The table below covers 9 crystals that contain boron and gives the density, Fermi velocity, volume per atom and formation energy of each. rev-vdW-DF2 calculations in CP2K supply every value. These results describe crystals that may or may not be made in practice, and some of them exist only on paper.

```
crystal	structure	density (g/cm³)	mean Fermi velocity (×10⁵ m/s)	volume per atom (Å³)	formation energy (eV/atom)
AlBTeC	P3m1	4.75	9.7	15.5	0.4782
AlBSeC	P3m1	4.25	9.5	12.6	0.2612
AlBCS	P3m1	2.82	6.5	12.1	0.0658
MgB2	P6/mmm	2.62	8.6	9.7	-0.0669
YB2	P6/mmm	5.07	6.0	12.1	-0.6406
HfTaB2	P4/mmm	12.31	7.7	12.9	-0.6765
NbB2	P6/mmm	6.86	8.2	9.2	-0.7537
LuB2	P6/mmm	9.89	6.8	11.0	-0.7579
ScB2	P6/mmm	3.71	5.9	9.9	-0.8992
```

AlBTeC has the highest Fermi velocity in the table, at 9.7 ×10⁵ m/s, and ScB2 has the lowest, at 5.9 ×10⁵ m/s. The data show a tendency for the Fermi velocity to follow the formation energy, so crystals with a higher formation energy mostly show a higher Fermi velocity. AlBCS and NbB2 run against this tendency: AlBCS has the higher formation energy (0.0658 eV/atom against -0.7537 eV/atom), yet its Fermi velocity is lower (6.5 ×10⁵ m/s against 8.2 ×10⁵ m/s). YB2 also breaks the tendency: its formation energy of -0.6406 eV/atom is higher than the -0.7579 eV/atom of LuB2, yet its Fermi velocity of 6.0 ×10⁵ m/s is lower than the 6.8 ×10⁵ m/s of LuB2. Averaged over the 3 crystals that contain carbon, the Fermi velocity comes to 8.6 ×10⁵ m/s. The other crystals give a mean of 7.2 ×10⁵ m/s.